### Calculated density of states near the Fermi level, formation energy and mean nearest-neighbour distance, crystals that contain gallium

This table holds density of states near the Fermi level, formation energy and mean nearest-neighbour distance of 17 crystals that contain gallium. None of it is measured. I calculated everything with PBEsol in the unnamed plane-wave code. I cannot tell from these calculations whether every crystal here can be made. Some of them exist only on paper.

```
crystal      structure  DOS within 0.2 eV of the Fermi level (states/eV per atom)  formation energy (eV/atom)  mean nearest-neighbour distance (Å)
GaIn2         fluorite                                                       0.52                        0.05                                 2.90
TiGa2Ag          I-4m2                                                       0.69                       −0.21                                 2.72
Ti2GaMo         P4/mmm                                                       0.64                       −0.42                                 2.70
ScGaAu          P6_3mc                                                       0.56                       −0.78                                 2.67
TiGa3           I4/mmm                                                       0.36                       −0.44                                 2.65
Sc3Al3Ga2Ir      P-62m                                                       0.37                       −0.81                                 2.65
Ga2FeTe4         P-42m                                                       0.45                       −0.11                                 2.58
GaP          rock salt                                                       0.53                       −0.07                                 2.55
HfGaAs2F         P-6m2                                                       0.13                       −0.86                                 2.40
Ga4SbAs4N          R3m                                                       0.03                       −0.12                                 2.34
GaNi5P          P4/mmm                                                       0.19                       −0.50                                 2.29
Ti2GaN        P6_3/mmc                                                       0.41                       −1.35                                 2.24
AlGaSbN           Pmm2                                                       0.31                       −0.17                                 2.13
AlGaIn2AsN3         Cm                                                       0.12                       −0.23                                 2.06
Sc2GaC2         I4/mmm                                                       0.41                       −0.43                                 2.03
GaB4AsP4           R3m                                                       0.09                       −0.20                                 2.00
ZnGa2SiO6       P4/mmm                                                       0.30                       −1.09                                 1.92
```

Where the density of states near the Fermi level is higher, the mean nearest-neighbour distance is mostly larger as well. Sc2GaC2 and HfGaAs2F go against this. Sc2GaC2 has the higher density of states near the Fermi level (0.41 states/eV per atom against 0.13 states/eV per atom), yet its mean nearest-neighbour distance is smaller: 2.03 Å against 2.40 Å. A further case is ZnGa2SiO6 and Ga4SbAs4N. ZnGa2SiO6 has a higher density of states near the Fermi level than Ga4SbAs4N (0.30 states/eV per atom vs. 0.03 states/eV per atom), while its mean nearest-neighbour distance is smaller (1.92 Å vs. 2.34 Å).